### A table of electron affinity, minimum direct gap and ionisation energy for films with (11-20) faces

This table collects calculated values for 11 films with (11-20) faces. The properties shown are electron affinity, minimum direct gap and ionisation energy, and every value comes from HSE06 calculations in VASP. Before these calculations, the crystal structures had been relaxed with PBE.

| crystal | crystal structure | film | electron affinity (eV) | minimum direct gap (eV) | ionisation energy (eV) |
|---|---|---|---|---|---|
| CaGa2As2(11-20) | R-3m | 8.1 Å | 3.2 | 0.74 | 3.93 |
| Al2InSb2As(11-20) | P3m1 | 6.6 Å | 4.6 | 0.88 | 5.35 |
| ZnGeN2(11-20) | P3m1 | 9.6 Å | 4.8 | 1.08 | 5.85 |
| SnPb2Se2S(11-20) | P3m1 | 8.6 Å | 3.3 | 1.72 | 4.86 |
| Li2Zn2AsP(11-20) | R3m | 6.2 Å | 3.3 | 1.78 | 4.64 |
| Al2AsP(11-20) | R3m | 13.9 Å | 4.3 | 1.99 | 5.93 |
| Al3AsP2(11-20) | P3m1 | 7.9 Å | 4.1 | 2.18 | 6.08 |
| AlGaPN(11-20) | P3m1 | 7.0 Å | 3.4 | 2.29 | 5.70 |
| ZnTe(11-20) | wurtzite | 10.9 Å | 3.1 | 2.69 | 5.83 |
| Cd2AsCl(11-20) | P3m1 | 4.5 Å | 3.4 | 2.80 | 5.92 |
| LuYSe2F2(11-20) | R-3m | 4.0 Å | 3.3 | 3.86 | 6.97 |

Among these crystals, the minimum direct gap is largest for LuYSe2F2(11-20), where it reaches 3.86 eV. It is smallest for CaGa2As2(11-20), at 0.74 eV. There is a tendency in the table: where the minimum direct gap is larger, the ionisation energy is usually higher as well. It is a tendency, not a strict law, so some crystals may not follow it. ZnTe(11-20) does not follow this pattern. Its minimum direct gap of 2.69 eV is larger than the 1.99 eV of Al2AsP(11-20), yet its ionisation energy, 5.83 eV, is lower than that of Al2AsP(11-20) (5.93 eV). Let us look at one more case that does not follow the pattern. For Li2Zn2AsP(11-20) the minimum direct gap is 1.78 eV and for Al2InSb2As(11-20) it is 0.88 eV, so Li2Zn2AsP(11-20) has the larger minimum direct gap. Even so, its ionisation energy of 4.64 eV is lower than the value of 5.35 eV for Al2InSb2As(11-20).